Volume per atom, elastic constant C13, shear modulus and maximum zone-centre phonon frequency without LO shift of crystals of three elements: calculated values

Listed below are 6 crystals of three elements together with their volume per atom, elastic constant C13, shear modulus and maximum zone-centre phonon frequency without LO shift. These quantities were computed with MACE-MPA-0+D3(BJ), and the calculations were run in MACE 0.3.16.

```
crystal	structure	volume per atom (Å³)	C13 (GPa)	shear modulus (GPa)	max. phonon at Γ, no LO shift (cm⁻¹)
ZnCS3	R-3c	16.9	48	22.92	874
Ga4InP5	R3m	21.4	47	38.06	376
InBi3S6	R3m	24.9	19	16.96	324
In5Sb2As3	R3m	31.1	32	17.09	213
NaTlSe2	R-3m	24.6	26	16.36	167
Bi4As2Se3	P-3m1	27.7	33	16.98	164
```

The highest elastic constant C13 in the table belongs to ZnCS3, with 48 GPa. The lowest elastic constant C13 is that of InBi3S6, with 19 GPa. Crystals with a higher elastic constant C13 generally have a higher shear modulus as well, although the relation is not strict. A counterexample is provided by ZnCS3 and Ga4InP5. With an elastic constant C13 of 48 GPa, ZnCS3 exceeds the 47 GPa of Ga4InP5 in this respect, yet its shear modulus is lower: 22.92 GPa, as opposed to 38.06 GPa for Ga4InP5.